Elastic constant C44 and transverse speed of sound across crystals of two elements, calculated values

The table below lists the elastic constant C44 and transverse speed of sound of 12 crystals of two elements, which I calculated with MACE-MPA-0 in MACE 0.3.16.

```
crystal             C44 (GPa)  transverse speed of sound (km/s)
Al2Fe (I4/mmm)         149.07                              4.46
Cd3As2 (Ia-3)           18.33                              1.42
NbN (rock salt)         17.09                              2.81
Co2Ir (CdI2 type)      114.23                              3.15
TaCu (WC type)          23.06                              1.14
LuGa3 (Cu3Au type)      50.47                              2.27
SmY (NiAs type)         23.57                              2.05
Cu5W (P6_322)           40.34                              2.15
WP (WC type)           160.07                              3.26
Ni7Pd (Fm-3m)          129.11                              3.15
YMg (CsCl type)         42.83                              2.87
NiAu3 (Cu3Au type)      46.64                              1.44
```

In general, a higher elastic constant C44 goes with a higher transverse speed of sound in this set, with some exceptions. I find that NiAu3 and NbN break the tendency. NiAu3 has the higher elastic constant C44 (46.64 GPa to 17.09 GPa), while its transverse speed of sound, 1.44 km/s, is lower than that of NbN, 2.81 km/s.

LuGa3 and YMg are a second exception: LuGa3 has the higher elastic constant C44 (50.47 GPa against 42.83 GPa), yet its transverse speed of sound of 2.27 km/s is lower than the 2.87 km/s of YMg. I find the highest transverse speed of sound for Al2Fe, 4.46 km/s, and the lowest transverse speed of sound for TaCu, 1.14 km/s.